Below are work function, density of states near the Fermi level and surface energy for 8 films that contain rhodium. These are calculated values, obtained with PBE in VASP 6.6.1.

```
crystal         crystal structure    film  work function (eV)  DOS within 0.2 eV of the Fermi level (states/eV per atom)  surface energy (J/m²)
RhSi(001)                  P2_1/c   5.1 Å               4.583                                                       0.46                    1.4
Al4CoRh(11-20)               R-3m   8.1 Å               4.461                                                       0.47                    1.4
Al2NiRh(110)               P4/mmm   8.4 Å               4.763                                                       0.47                    1.6
AuRhPb4(100)                 I422  14.2 Å               3.697                                                       0.56                    0.4
RhGe(100)                    Pnma  11.4 Å               4.541                                                       0.57                    1.9
Al2RhRu(110)               P4/mmm   8.5 Å               4.711                                                       0.69                    2.1
RhRe(110)                  P4/mmm   7.6 Å               4.802                                                       0.92                    2.8
RhRu(11-20)                  R-3m   8.1 Å               4.364                                                       1.53                    2.6
```

RhRu(11-20) has the highest density of states near the Fermi level in the table, at 1.53 states/eV per atom. RhSi(001) has the lowest, at 0.46 states/eV per atom. A higher surface energy tends to go with a higher density of states near the Fermi level. This is a tendency, not a strict rule. Compare RhSi(001) with AuRhPb4(100). The surface energy is 1.4 J/m² for RhSi(001) and 0.4 J/m² for AuRhPb4(100). The density of states near the Fermi level is 0.46 states/eV per atom for RhSi(001) and 0.56 states/eV per atom for AuRhPb4(100), so RhSi(001) has the lower density of states near the Fermi level despite its higher surface energy.